## Table: gap between filled and empty levels and maximum atomic spin moment for point defects in crystals that contain fluorine

This table holds the gap between filled and empty levels and maximum atomic spin moment for 7 point defects in crystals that contain fluorine. None of it is measured: the numbers were computed with LDA, using SIESTA 5.4.2. The atomic positions and cell shapes used here were obtained earlier with PBE.

```
crystal   crystal structure                                                               defect  gap between filled and empty levels (eV)  max. spin moment of an atom (μB)
Cs2NaYF6              Fm-3m                                         Cs vacancy, cell of 29 atoms                                     0.000                             0.086
LiBiF6                  R-3                                    Li interstitial, cell of 33 atoms                                     0.049                             0.183
CaClF                P4/nmm                                         Ca vacancy, cell of 47 atoms                                     0.000                             0.205
Li2HfF6               P-31m                                  Hf-on-Li antisite, cell of 27 atoms                                     0.348                             0.391
LiF                  I4/mmm  Hg-doped, +0.5% biaxial strain in the (001) plane, cell of 32 atoms                                     0.029                             0.421
CaCuF4               I4/mcm                                  Ca-on-Cu antisite, cell of 24 atoms                                     0.260                             0.655
KNiF3      cubic perovskite                                           Au-doped, cell of 30 atoms                                     0.000                             1.459
```

Knowing the maximum atomic spin moment of a crystal here does not tell you much about its gap between filled and empty levels.